**Calculated volume per atom and Poisson's ratio for crystals of space group Imm2**

The table lists volume per atom and Poisson's ratio for 15 crystals of space group Imm2, calculated with PET-OMAD-S in UPET.

```
crystal	volume per atom (Å³)	Poisson's ratio
B3P2N	9.52	0.176
Ti2MoCN2	9.65	0.260
Hf2NbCN2	11.34	0.248
ZrHf2CN2	11.80	0.232
Ti2WMoCN	12.20	0.309
Zr8TeSe3N8	15.31	0.287
TiNbMo2	15.88	0.358
ZrHfSi2SeS	17.09	0.238
Zn3SeS2	20.21	0.307
Si3Ge4Sn2C	21.16	0.346
Si2Ge3Sn	23.36	0.281
AlInBSb3	26.57	0.317
SiGe2Sn3	27.84	0.318
SiPb2	33.15	0.340
GeSn2Pb2	34.78	0.330
```

GeSn2Pb2 has the largest volume per atom at 34.78 Å³. B3P2N has the smallest volume per atom at 9.52 Å³. A higher Poisson's ratio generally goes with a larger volume per atom here, though not in every case. One exception: the Poisson's ratio of TiNbMo2 is higher than that of AlInBSb3, 0.358 against 0.317, yet its volume per atom, 15.88 Å³, is smaller than 26.57 Å³. Si3Ge4Sn2C and SiPb2 differ little in Poisson's ratio, 0.346 against 0.340, yet clearly in volume per atom, 21.16 Å³ against 33.15 Å³.